## Mean nearest-neighbour distance and density of crystals that contain hafnium

Below are mean nearest-neighbour distance and density of 10 crystals that contain hafnium. The values come from SevenNet-l3i5 calculations run in SevenNet 0.13.0.

<table>
<tr><th>crystal</th><th>structure</th><th>mean nearest-neighbour distance (Å)</th><th>density (g/cm³)</th></tr>
<tr><td>HfCdO3</td><td>C2/m</td><td>2.08</td><td>7.9</td></tr>
<tr><td>HfGe3O8</td><td>C2/m</td><td>1.93</td><td>6.9</td></tr>
<tr><td>Ce2HfO6</td><td>P-3m1</td><td>2.25</td><td>8.1</td></tr>
<tr><td>CaHf2PbO6</td><td>Amm2</td><td>2.13</td><td>8.4</td></tr>
<tr><td>ZrHf2O6</td><td>Immm</td><td>2.20</td><td>9.1</td></tr>
<tr><td>HfTa2</td><td>cubic Laves</td><td>2.93</td><td>14.9</td></tr>
<tr><td>HfTiNb2O8</td><td>Cm</td><td>1.99</td><td>5.8</td></tr>
<tr><td>Hf2AlB2</td><td>Cmmm</td><td>2.24</td><td>10.1</td></tr>
<tr><td>HfTi3O8</td><td>P-42m</td><td>1.91</td><td>6.0</td></tr>
<tr><td>HfTaC2</td><td>R-3m</td><td>2.27</td><td>13.4</td></tr>
</table>

- Density is highest for HfTa2, at 14.9 g/cm³, and lowest for HfTiNb2O8, at 5.8 g/cm³.
- Crystals with a higher density mostly have a larger mean nearest-neighbour distance as well.
- ZrHf2O6 and Ce2HfO6 break the pattern. Density: 9.1 g/cm³ for ZrHf2O6, 8.1 g/cm³ for Ce2HfO6. Mean nearest-neighbour distance: 2.20 Å for ZrHf2O6, 2.25 Å for Ce2HfO6, so the mean nearest-neighbour distance of ZrHf2O6 is smaller.